Table of maximum zone-centre phonon frequency without LO shift, transverse speed of sound and volume per atom for crystals of four elements

For 7 crystals of four elements, the maximum zone-centre phonon frequency without LO shift, transverse speed of sound and volume per atom were calculated with PET-MAD-S 1.6, using UPET 0.3.1, and are summarised in the table.

| crystal | max. phonon at Γ, no LO shift (cm⁻¹) | transverse speed of sound (km/s) | volume per atom (Å³) |
|---|---|---|---|
| Na2CuSbI6 (P4/m) | 137.34 | 1.2 | 36.57 |
| LuTa2AlSe8 (Cm) | 362.54 | 1.9 | 26.37 |
| SrAgSeCl (P4/nmm) | 255.31 | 1.9 | 24.49 |
| KMg2GaS4 (I-42m) | 354.05 | 2.6 | 23.39 |
| LiY2Zn8In (Pmmm) | 327.85 | 2.4 | 17.96 |
| VWSi3Ge (Cm) | 414.52 | 4.3 | 13.34 |
| TiVMoSi6 (P2) | 423.29 | 5.4 | 13.10 |

A general tendency is seen: as the transverse speed of sound becomes higher, the maximum zone-centre phonon frequency without LO shift mostly becomes higher too. One departure from this is found for LiY2Zn8In compared with LuTa2AlSe8. The transverse speed of sound is higher for LiY2Zn8In (2.4 km/s against 1.9 km/s), but the maximum zone-centre phonon frequency without LO shift is lower (327.85 cm⁻¹ against 362.54 cm⁻¹).

Whether each of these crystals can actually be made is not established by such calculations, and some exist only on paper.